This memo reports density, maximum zone-centre phonon frequency without LO shift and band gap for 8 crystals that contain oxygen. All values come from LDA calculations in the unnamed plane-wave code.

| crystal | density (g/cm³) | max. phonon at Γ, no LO shift (cm⁻¹) | band gap (eV) |
|---|---|---|---|
| CdBiClO2 (Cmcm) | 7.65 | 577.40 | 1.560 |
| ZrO2 (P4_2/nmc) | 6.33 | 660.94 | 3.976 |
| TeSeO6 (R-3) | 6.14 | 766.12 | 1.180 |
| NaSbO3 (cubic perovskite) | 5.47 | 772.16 | 0.000 |
| TaSn2BiO6 (I4/m) | 8.50 | 787.92 | 1.039 |
| BaSrTi2O6 (R3m) | 5.83 | 816.09 | 1.993 |
| SrCaTi4Sn2O12 (I4/mmm) | 5.44 | 853.96 | 1.298 |
| SiO2 (rutile) | 4.34 | 946.21 | 5.808 |

The maximum zone-centre phonon frequency without LO shift and the density mostly move in opposite directions across the table. Compare TaSn2BiO6 and ZrO2. The maximum zone-centre phonon frequency without LO shift of TaSn2BiO6 is higher, 787.92 cm⁻¹ against 660.94 cm⁻¹, yet its density of 8.50 g/cm³ is higher than the 6.33 g/cm³ of ZrO2. The density ranges from 4.34 g/cm³ for SiO2 up to 8.50 g/cm³ for TaSn2BiO6.